**Calculated values of formation energy and maximum atomic spin moment for crystals of space group R3m that contain copper**

For 16 crystals of space group R3m that contain copper, the formation energy and maximum atomic spin moment were calculated with PBEsol, using Quantum ESPRESSO, and are given in the following table.

\begin{tabular}{lrr}
\hline
crystal & formation energy (eV/atom) & max. spin moment of an atom (μB) \\
\hline
Al2CoCu & 0.0046 & 1.1 \\
AlCoCu2 & -0.0008 & 1.1 \\
AlInCu3O6 & -1.2678 & 0.6 \\
CoCu2Ag2 & 0.2402 & 1.8 \\
CoCuPt2 & 0.0092 & 1.9 \\
CoCu2Ag & 0.2347 & 1.8 \\
Al3CoCu3 & -0.1276 & 0.7 \\
CoNi2Cu2 & 0.0400 & 1.7 \\
Co2CuAg & 0.2210 & 1.8 \\
CoCu2Pt & 0.0410 & 1.8 \\
CoNi2Cu & 0.0373 & 1.7 \\
Co2NiCu2 & 0.0314 & 1.7 \\
FeNi2Cu & 0.0355 & 2.4 \\
TiNi2Cu & 0.0309 & 0.4 \\
Al2CoCu2 & -0.0412 & 1.1 \\
ScGaCuO4 & -2.0758 & 0.5 \\
\hline
\end{tabular}

With respect to the formation energy, the extremes are CoCu2Ag2 at 0.2402 eV/atom and ScGaCuO4 at −2.0758 eV/atom. Crystals with a higher formation energy tend to have a larger maximum atomic spin moment as well.

Of CoNi2Cu2 and CoCuPt2, it is CoNi2Cu2 that has the higher formation energy (0.0400 eV/atom, against 0.0092 eV/atom for CoCuPt2). Its maximum atomic spin moment, however, is smaller: 1.7 μB against 1.9 μB. Averaged over the 12 crystals that contain cobalt, the formation energy is 0.0575 eV/atom, compared with −0.8193 eV/atom for the others. The formation energy hardly distinguishes Co2NiCu2 from TiNi2Cu (0.0314 eV/atom against 0.0309 eV/atom). The maximum atomic spin moment, however, is 1.7 μB for Co2NiCu2 and 0.4 μB for TiNi2Cu.